**Computed density, minimum direct gap and volume per atom for crystals that contain oxygen**

The table below lists the density, minimum direct gap and volume per atom of 10 crystals that contain oxygen, all calculated with revPBE+D3(BJ) in CP2K.

```
crystal	structure	density (g/cm³)	minimum direct gap (eV)	volume per atom (Å³)
GeO2	Ima2	3.076	3.77	18.8
PbO	Pbcm	9.668	2.04	19.2
RbNaO	P4/nmm	3.045	1.08	22.6
CsNaI2O8	R-3m	3.835	1.89	19.4
AlGa2InO6	R3	6.113	2.64	10.2
Al2O3	R-3c	4.008	6.34	8.4
RbAgO	P4/nmm	4.466	0.61	25.9
In2Ge2O7	Fd-3m	6.785	1.26	10.8
SnPbO2	P4/nmm	7.910	1.87	18.8
CaO	rock salt	3.363	4.16	13.8
```

There is a general tendency in the table for the minimum direct gap to be smaller when the volume per atom is larger. PbO and In2Ge2O7 show that the rule can fail. The volume per atom is larger for PbO (19.2 Å³) than for In2Ge2O7 (10.8 Å³), whereas the minimum direct gap is larger for PbO (2.04 eV) than for In2Ge2O7 (1.26 eV). Another case of this kind is CaO compared with AlGa2InO6. Although the volume per atom of CaO (13.8 Å³) is larger than that of AlGa2InO6 (10.2 Å³), the minimum direct gap of CaO (4.16 eV) is larger than that of AlGa2InO6 (2.64 eV). The minimum direct gap ranges from 0.61 eV for RbAgO to 6.34 eV for Al2O3.